## The density and lattice parameter a of crystals of space group Pmmm that contain sulfur

VASP 6.6.1 was used to compute the density and lattice parameter a of 9 crystals of space group Pmmm that contain sulfur with r2SCAN. The table collects the results. Unlike the other values, the mean atomic mass is fixed by the formula alone. Calculations like these cannot tell whether every one of these crystals can actually be made. Some exist only on paper.

```json
[
  {"crystal": "CdZnS2", "mean atomic mass (u)": 60.5, "density (g/cm³)": 5.5, "a (Å)": 3.687},
  {"crystal": "Hg4SeS3", "mean atomic mass (u)": 122.2, "density (g/cm³)": 9.3, "a (Å)": 3.914},
  {"crystal": "Na3InS2", "mean atomic mass (u)": 41.3, "density (g/cm³)": 2.5, "a (Å)": 3.944},
  {"crystal": "CdHg2SnS4", "mean atomic mass (u)": 95.1, "density (g/cm³)": 7.3, "a (Å)": 3.945},
  {"crystal": "Cd3Hg3Te5S", "mean atomic mass (u)": 134.1, "density (g/cm³)": 8.2, "a (Å)": 4.186},
  {"crystal": "Sn4TeSe2S", "mean atomic mass (u)": 99.1, "density (g/cm³)": 6.0, "a (Å)": 4.259},
  {"crystal": "Pb4SeS3", "mean atomic mass (u)": 125.5, "density (g/cm³)": 7.6, "a (Å)": 4.259},
  {"crystal": "Pb4TeSe2S", "mean atomic mass (u)": 143.3, "density (g/cm³)": 8.0, "a (Å)": 4.371},
  {"crystal": "Pb4Te2SeS", "mean atomic mass (u)": 149.4, "density (g/cm³)": 7.8, "a (Å)": 4.474}
]
```

There is a clear trend. A higher mean atomic mass tends to come with a larger lattice parameter a. A few crystals may break it. The tendency does not hold for Hg4SeS3 and CdHg2SnS4. With 122.2 u against 95.1 u, Hg4SeS3 has the higher mean atomic mass, but with 3.914 Å against 3.945 Å, its lattice parameter a is smaller. On average, the lattice parameter a is 4.368 Å for the 3 crystals that contain lead, and 3.989 Å for the others. At the top for lattice parameter a stands Pb4Te2SeS, with 4.474 Å. At the bottom stands CdZnS2, with 3.687 Å.